The table below lists density and lattice parameter c for 18 crystals of the CdI2 type, all calculated with LDA in SIESTA.

| crystal | density (g/cm³) | c (Å) |
|---|---|---|
| CaGe2 | 4.68 | 4.77 |
| Al2Cu | 4.69 | 6.13 |
| Se2C | 5.80 | 5.85 |
| ZrSe2 | 5.81 | 5.95 |
| SnO2 | 6.48 | 4.36 |
| TiTe2 | 6.75 | 6.35 |
| MoSe2 | 7.16 | 6.43 |
| TaS2 | 7.71 | 5.63 |
| Ag2Cl | 7.91 | 6.01 |
| CoTe2 | 8.07 | 5.40 |
| PdTe2 | 8.40 | 5.09 |
| RhTe2 | 8.44 | 5.37 |
| Ga2Pb | 8.52 | 6.33 |
| HfO2 | 8.79 | 4.52 |
| TaSe2 | 9.23 | 6.04 |
| Ag2F | 9.40 | 5.65 |
| CoNi2 | 9.75 | 5.94 |
| RhRu2 | 12.75 | 6.51 |

Between CaGe2, at 4.68 g/cm³, and RhRu2, at 12.75 g/cm³, lie all other densities of the table. In this set, the density does not follow the lattice parameter c in any recognizable way. Similar lattice parameter c does not imply similar density: MoSe2 (6.43 Å, 7.16 g/cm³) and RhRu2 (6.51 Å, 12.75 g/cm³) show this.